## Crystals of space group R-3: volume per atom, band gap and formation energy

For 14 crystals of space group R-3, the table gives volume per atom, band gap and formation energy as calculated with PBE in SIESTA. The column of mean atomic mass follows from the formula alone.

| crystal | volume per atom (Å³) | band gap (eV) | formation energy (eV/atom) | mean atomic mass (u) |
|---|---|---|---|---|
| Li2NbSbO6 | 11.0 | 2.3 | -2.0457 | 32.5 |
| LiNiPO4 | 11.3 | 1.6 | -1.8277 | 22.9 |
| LiCoPO4 | 11.5 | 0.3 | -1.8147 | 23.0 |
| La2CrAlO6 | 11.6 | 1.8 | -3.1136 | 45.3 |
| LiCuPO4 | 11.6 | 0.0 | -1.7148 | 23.6 |
| CoSnO3 | 11.9 | 0.0 | -1.1337 | 45.1 |
| MgSnO3 | 12.0 | 2.2 | -2.0363 | 38.2 |
| TaNbAg2O6 | 12.5 | 1.5 | -1.9868 | 58.6 |
| NaTaO3 | 13.4 | 4.6 | -2.6837 | 50.4 |
| LaCd2SbO6 | 14.8 | 1.7 | -1.7373 | 58.1 |
| Ba2LaSbO6 | 16.8 | 3.3 | -2.5996 | 63.1 |
| Li2NbVS6 | 18.1 | 0.0 | -0.9205 | 35.0 |
| Mo6SbS8 | 18.6 | 0.0 | -0.7241 | 63.6 |
| Cs8BaPbBr12 | 46.3 | 4.0 | -2.0367 | 107.6 |

In most cases, the formation energy is lower where the band gap is larger. Cs8BaPbBr12 runs against this: its band gap is larger than that of La2CrAlO6 (4.0 eV against 1.8 eV), yet its formation energy, -2.0367 eV/atom, is higher than the -3.1136 eV/atom of La2CrAlO6.

Not all of these crystals are known to exist outside calculations. Results of this kind do not show which ones can be made.